A table of Young's modulus, elastic constant C12 and lattice parameter a for crystals of space group P-6m2 that contain selenium

For 7 crystals of space group P-6m2 that contain selenium, the table gives the Young's modulus, elastic constant C12 and lattice parameter a. These are calculated values, obtained with r2SCAN+D3(BJ) in the unnamed code.

```
crystal    Young's modulus (GPa)  C12 (GPa)   a (Å)
Ga2TeSe                     45.0         23  3.9222
Ga2SeS                      51.6         30  3.6689
WTeSe                       87.8         32  3.4089
WMoTe2Se2                   85.2         34  3.4151
MoTeSe                      81.5         37  3.4134
WMoSe4                      91.3         44  3.2990
WMoSe2S2                    98.9         50  3.2326
```

In this table, Ga2TeSe has the largest lattice parameter a, at 3.9222 Å, and WMoSe2S2 the smallest, at 3.2326 Å. As a rule, the Young's modulus is lower where the lattice parameter a is larger, with some exceptions. Compare WMoTe2Se2 and MoTeSe. The lattice parameter a is larger for WMoTe2Se2 (3.4151 Å against 3.4134 Å), but the Young's modulus of WMoTe2Se2 is higher (85.2 GPa against 81.5 GPa), contrary to the trend. The 4 crystals that contain tungsten have a mean lattice parameter a of 3.3389 Å, and the others one of 3.6682 Å.